Here are density of states near the Fermi level and Fermi velocity for 9 crystals that contain aluminium. None of these are measured. They were calculated with rev-vdW-DF2 in VASP 6.6.1. The atomic positions and cells were first relaxed with PBEsol. Mean atomic mass comes from the formula alone. No calculation is needed.

```json
[
  {"crystal": "AlNiCuIr (P4mm)", "mean atomic mass (u)": 85.4, "DOS within 0.2 eV of the Fermi level (states/eV per atom)": 0.7, "mean Fermi velocity (×10⁵ m/s)": 3.17},
  {"crystal": "TaAl3 (I4/mmm)", "mean atomic mass (u)": 65.5, "DOS within 0.2 eV of the Fermi level (states/eV per atom)": 0.2, "mean Fermi velocity (×10⁵ m/s)": 3.46},
  {"crystal": "AlCoCuRu (P4mm)", "mean atomic mass (u)": 62.6, "DOS within 0.2 eV of the Fermi level (states/eV per atom)": 1.2, "mean Fermi velocity (×10⁵ m/s)": 2.56},
  {"crystal": "AlNiCuRu (P4mm)", "mean atomic mass (u)": 62.6, "DOS within 0.2 eV of the Fermi level (states/eV per atom)": 1.0, "mean Fermi velocity (×10⁵ m/s)": 2.93},
  {"crystal": "AlNiCuMo (P4mm)", "mean atomic mass (u)": 61.3, "DOS within 0.2 eV of the Fermi level (states/eV per atom)": 0.5, "mean Fermi velocity (×10⁵ m/s)": 4.64},
  {"crystal": "AlCoNiCu (P4mm)", "mean atomic mass (u)": 52.0, "DOS within 0.2 eV of the Fermi level (states/eV per atom)": 0.9, "mean Fermi velocity (×10⁵ m/s)": 2.42},
  {"crystal": "Al2CoCu (P4/mmm)", "mean atomic mass (u)": 44.1, "DOS within 0.2 eV of the Fermi level (states/eV per atom)": 0.5, "mean Fermi velocity (×10⁵ m/s)": 4.47},
  {"crystal": "AlCo (R-3m)", "mean atomic mass (u)": 43.0, "DOS within 0.2 eV of the Fermi level (states/eV per atom)": 0.9, "mean Fermi velocity (×10⁵ m/s)": 3.50},
  {"crystal": "Al2Cu (antifluorite)", "mean atomic mass (u)": 39.2, "DOS within 0.2 eV of the Fermi level (states/eV per atom)": 0.3, "mean Fermi velocity (×10⁵ m/s)": 11.50}
]
```

Crystals with a higher density of states near the Fermi level mostly have a lower Fermi velocity. AlNiCuMo and TaAl3 are one exception. The density of states near the Fermi level of AlNiCuMo is higher (0.5 states/eV per atom against 0.2 states/eV per atom). But its Fermi velocity is higher (4.64 ×10⁵ m/s against 3.46 ×10⁵ m/s). Al2Cu has the highest Fermi velocity, at 11.50 ×10⁵ m/s. AlCoNiCu has the lowest, at 2.42 ×10⁵ m/s.